# Calculated density, formation energy and volume per atom of crystals that contain hydrogen

Using SIESTA, LDA calculations were carried out for 13 crystals that contain hydrogen. The table holds their calculated density, formation energy and volume per atom. No calculation was needed for the mean atomic mass, which followed from the formula.

| crystal | structure | mean atomic mass (u) | density (g/cm³) | formation energy (eV/atom) | volume per atom (Å³) |
|---|---|---|---|---|---|
| Hf3TiH8 | I4/mmm | 49.3 | 10.282 | -0.772 | 7.96 |
| LiAgPtH2 | C2/c | 62.4 | 10.139 | -0.310 | 10.22 |
| MnSnH3 | Cmcm | 35.3 | 6.627 | 0.010 | 8.85 |
| LiAgH2 | R-3m | 29.2 | 5.501 | -0.220 | 8.82 |
| TaNbH2S6 | R3 | 46.8 | 5.005 | -0.744 | 15.54 |
| BiH3 | ReO3 type | 53.0 | 4.987 | 0.301 | 17.65 |
| GaHF2 | P4/mmm | 27.2 | 3.748 | -1.843 | 12.04 |
| CuPH4 | Cmmm | 16.4 | 3.524 | 0.271 | 7.74 |
| GeH4 | Cmcm | 15.3 | 3.382 | 0.138 | 7.53 |
| AlCuH4 | Cmmm | 15.8 | 3.374 | -0.037 | 7.76 |
| BaCaLi2H6 | Fm-3m | 19.7 | 3.103 | -0.735 | 10.56 |
| Li4RhH4 | I4/m | 15.0 | 2.957 | -0.587 | 8.40 |
| BH3 | ReO3 type | 3.5 | 1.018 | 0.247 | 5.64 |

Across the table, the volume per atom ranged from 5.64 Å³ for BH3 to 17.65 Å³ for BiH3. A higher mean atomic mass tended to go with a larger volume per atom.

An exception appeared between Hf3TiH8 and BaCaLi2H6. The mean atomic mass was 49.3 u for Hf3TiH8 and 19.7 u for BaCaLi2H6, but the volume per atom was 7.96 Å³ and 10.56 Å³, so the volume per atom of Hf3TiH8 was smaller. A further departure was recorded for LiAgPtH2 relative to TaNbH2S6. Its mean atomic mass was higher (62.4 u against 46.8 u), and its volume per atom was nevertheless smaller (10.22 Å³ against 15.54 Å³).